**Calculated surface energy, mean nearest-neighbour distance, band gap and ionisation energy across films that contain gallium**

For 15 films that contain gallium, we calculated surface energy, mean nearest-neighbour distance, band gap and ionisation energy with r2SCAN as implemented in the unnamed code, and the results are collected below.

| crystal | crystal structure | film | surface energy (J/m²) | mean nearest-neighbour distance (Å) | band gap (eV) | ionisation energy (eV) |
|---|---|---|---|---|---|---|
| Y2GaInN4(11-20) | R-3m | 8.4 Å | 1.9 | 2.127 | 1.125 | 3.865 |
| GaBiO3(001) | Pcca | 14.9 Å | 1.4 | 1.899 | 2.295 | 4.844 |
| Al2GaP3(11-20) | P3m1 | 9.7 Å | 1.0 | 2.339 | 1.342 | 5.832 |
| AlGa2AsP2(11-20) | P3m1 | 5.9 Å | 0.9 | 2.354 | 0.703 | 5.643 |
| Al2GaAs2P(11-20) | P3m1 | 5.9 Å | 0.9 | 2.387 | 0.699 | 5.617 |
| AlGaIn2P4(010) | Cm | 6.1 Å | 0.9 | 2.392 | 0.896 | 5.628 |
| AlGa4As3P2(100) | I-4m2 | 5.9 Å | 0.9 | 2.386 | 0.558 | 5.450 |
| AlGa2In3P6(100) | C2 | 6.0 Å | 0.8 | 2.387 | 1.005 | 5.668 |
| Al4GaP5(100) | Imm2 | 3.9 Å | 0.8 | 2.280 | 2.609 | 6.236 |
| Ga5As2P3(11-20) | R3m | 4.0 Å | 0.6 | 2.310 | 2.079 | 5.681 |
| AlGa2InSb4(11-20) | R3m | 6.6 Å | 0.6 | 2.675 | 0.307 | 4.905 |
| AlGaPN(11-20) | R3m | 6.9 Å | 0.5 | 1.919 | 0.986 | 4.956 |
| GaInSbAs(11-20) | R3m | 4.3 Å | 0.3 | 2.521 | 1.629 | 5.273 |
| GaInSbN(11-20) | R3m | 3.9 Å | 0.3 | 2.092 | 1.747 | 5.274 |
| Ga2In2Te5S(010) | Cm | 4.2 Å | 0.2 | 2.563 | 1.609 | 5.820 |

- For these crystals, the band gap does not follow the ionisation energy in any consistent way.
- Compare AlGa2In3P6(100) and Ga5As2P3(11-20): almost equal in ionisation energy (5.668 eV against 5.681 eV), but well apart in band gap (1.005 eV against 2.079 eV).
- Of all entries, Al4GaP5(100) has the highest ionisation energy, at 6.236 eV, and Y2GaInN4(11-20) the lowest, at 3.865 eV.
- If we split the table, the 3 crystals that contain nitrogen average 4.698 eV in ionisation energy, the remaining ones 5.550 eV.